For 9 crystals that contain vanadium, the maximum zone-centre phonon frequency without LO shift, mean nearest-neighbour distance and Fermi velocity were computed with PBEsol, using SIESTA. The results are given in the table.

| crystal | structure | max. phonon at Γ, no LO shift (cm⁻¹) | mean nearest-neighbour distance (Å) | mean Fermi velocity (×10⁵ m/s) |
|---|---|---|---|---|
| VRh3 | Cu3Au type | 241.60 | 2.6608 | 4.8 |
| NbVCN | P-6m2 | 746.66 | 2.0412 | 4.8 |
| VN | rock salt | 391.49 | 2.0446 | 4.5 |
| TaV | Cmmm | 219.54 | 2.6756 | 4.0 |
| TiVSi | half-Heusler | 325.94 | 2.5780 | 3.3 |
| TiV | Cmmm | 200.85 | 2.6699 | 3.0 |
| LiVO2 | R-3m | 616.23 | 2.0114 | 2.9 |
| VRuSi | half-Heusler | 295.82 | 2.4583 | 2.3 |
| VNiSi | half-Heusler | 348.33 | 2.3512 | 1.4 |

The mean nearest-neighbour distance and the maximum zone-centre phonon frequency without LO shift tend to move in opposite directions here: a larger mean nearest-neighbour distance usually comes with a lower maximum zone-centre phonon frequency without LO shift. NbVCN and LiVO2 go against this trend. NbVCN has the larger mean nearest-neighbour distance of the two (2.0412 Å against 2.0114 Å), yet its maximum zone-centre phonon frequency without LO shift (746.66 cm⁻¹) is higher than that of LiVO2 (616.23 cm⁻¹). Looking at the mean nearest-neighbour distance column, the largest value is 2.6756 Å for TaV and the smallest is 2.0114 Å for LiVO2.